### Point defects in crystals that contain carbon, calculated maximum shift of a host atom and defect formation energy

Below are the maximum shift of a host atom and defect formation energy of 13 point defects in crystals that contain carbon, as calculated using r2SCAN in VASP.

| crystal | crystal structure | defect | max. shift of a host atom (Å) | defect formation energy (eV) |
|---|---|---|---|---|
| Ge7C | P3m1 | C vacancy, cell of 31 atoms | 1.33 | -1.66 |
| SiC | Cm | C vacancy (next to 3 C), cell of 29 atoms | 0.43 | 1.11 |
| CO2 | P4_12_12 | Li interstitial, cell of 25 atoms | 0.45 | 1.16 |
| Zr2TaC | P6_3/mmc | Ta interstitial, cell of 33 atoms | 0.92 | 1.72 |
| Si5C3 | Cm | C-on-Si antisite (next to 3 C), cell of 32 atoms | 0.26 | 2.63 |
| ZrHf2CN2 | P-3m1 | Zr vacancy, cell of 23 atoms | 0.10 | 2.77 |
| YCI | – | I vacancy, sheet, cell of 23 atoms | 0.13 | 2.96 |
| Si4Ge3C | R3m | Ge vacancy (site 2 of 3), cell of 31 atoms | 0.32 | 3.12 |
| Hf2TiC3 | P-3m1 | N interstitial, cell of 25 atoms | 0.20 | 3.32 |
| TaSiC2 | R3m | Ta vacancy, cell of 27 atoms | 0.10 | 3.39 |
| Hf2InC | P6_3/mmc | C vacancy, cell of 31 atoms | 0.07 | 3.86 |
| Zr2CS | P6_3/mmc | S vacancy, cell of 31 atoms | 0.03 | 4.51 |
| ZrC | rock salt | Zr interstitial, cell of 55 atoms | 0.41 | 9.50 |

On the whole, crystals with a larger maximum shift of a host atom have a lower defect formation energy. Compare the Zr interstitial in ZrC with the Zr vacancy in ZrHf2CN2: maximum shift of a host atom 0.41 Å against 0.10 Å, defect formation energy 9.50 eV against 2.77 eV. Here the larger maximum shift of a host atom comes with a higher defect formation energy, contrary to the tendency.

The 4 crystals that contain zirconium have a mean defect formation energy of 4.62 eV, against 2.21 eV for the remainder. The defect formation energy ranges from -1.66 eV for the C vacancy in Ge7C to 9.50 eV for the Zr interstitial in ZrC.

The defects carry no charge, and the energies quoted assume atoms are exchanged with the pure elements.